**Table of degree of spin polarisation near the Fermi level and formation energy for crystals of two elements**

Below are the degree of spin polarisation near the Fermi level and formation energy of 10 crystals of two elements. The values come from WC calculations done in GPAW, not from measurement.

```
crystal	structure	degree of spin polarisation (%)	formation energy (eV/atom)
TiCu	CsCl type	1.5	-0.0636
CrSi2	fluorite	14.1	0.1574
CrFe3	R-3m	21.9	0.0580
CoPb	CsCl type	22.5	0.5486
AlCo	R-3m	23.1	-0.2504
CoGe	CsCl type	45.5	-0.0900
FeCo	CsCl type	61.4	-0.0333
MnCu3	Cu3Au type	70.2	0.1741
FeRh	CsCl type	75.4	0.0222
FeNi	CsCl type	78.7	0.1061
```

The highest formation energy belongs to CoPb, at 0.5486 eV/atom. The lowest belongs to AlCo, at -0.2504 eV/atom. In this table, the formation energy and the degree of spin polarisation near the Fermi level show no clear relation.